**Calculated distance to the site's neighbours and change in volume per atom for point defects in crystals that contain lead**

Below are 8 point defects in crystals that contain lead. For each one, the table shows the distance to the site's neighbours and change in volume per atom that come out of our PBE calculations in VASP.

```
crystal    crystal structure                      defect  mean distance to neighbours (Å)  change in volume (%)
PbSe               rock salt                      25% Ag                            3.028                  −7.6
SnPb2O4             P4_2/mbc  Al-doped, cell of 28 atoms                            1.982                  −4.2
SnPbSeS                  R3m                       25% N                            2.815                  −2.7
Pb5SeS4                 Immm                       25% P                            2.942                  −1.7
BaTi2PbO6               I4mm   N-doped, cell of 30 atoms                            1.848                  −0.3
Si4PbC5                  R3m   B-doped, cell of 30 atoms                            1.939                   0.6
Si3Ge4Pb                Amm2  Bi-doped, cell of 32 atoms                            2.720                   1.0
SnPb4Se5                R-3m                    6.67% Bi                            3.188                   1.0
```

Distance to the site's neighbours goes up and down with no clear relation to change in volume per atom in these crystals.